Effective electron mass and minimum direct gap across crystals that contain hafnium

The rows hold 10 crystals that contain hafnium. Their effective electron mass and minimum direct gap are calculated values, obtained with LDA in SIESTA. Before these calculations, each structure was relaxed with PBEsol. The mean atomic masses need no calculation. The formulas fix them.

| crystal | structure | mean atomic mass (u) | electron mass (mₑ) | minimum direct gap (eV) |
|---|---|---|---|---|
| Zr2HfSnSe8 | I-4 | 92.6 | 0.536 | 0.584 |
| HfO2 | Pca2_1 | 70.2 | 1.811 | 4.429 |
| HfO2 | P2_1/c | 70.2 | 1.242 | 3.911 |
| SrCaHf2O6 | P4/mmm | 58.1 | 0.462 | 3.634 |
| Hf3SiO8 | Amm2 | 57.6 | 0.800 | 3.477 |
| ZrHfO4 | P2_1/m | 55.6 | 0.800 | 4.215 |
| CaHfO3 | P4mm | 53.3 | 0.593 | 3.905 |
| Zr2HfO6 | P-3m1 | 50.8 | 0.806 | 3.618 |
| Ca2ZrHfO6 | P4/mmm | 44.6 | 0.486 | 3.624 |
| HfTiMn2O6 | R3 | 43.2 | 2.146 | 1.312 |

Minimum direct gap and effective electron mass show no clear relation in this table. At the top for effective electron mass stands HfTiMn2O6, with 2.146 mₑ. At the bottom stands SrCaHf2O6, with 0.462 mₑ. Of the crystals, 3 contain calcium. Their mean effective electron mass is 0.514 mₑ, against 1.163 mₑ for the others. Whether each of these crystals can be made is not shown by such calculations. Some are purely hypothetical.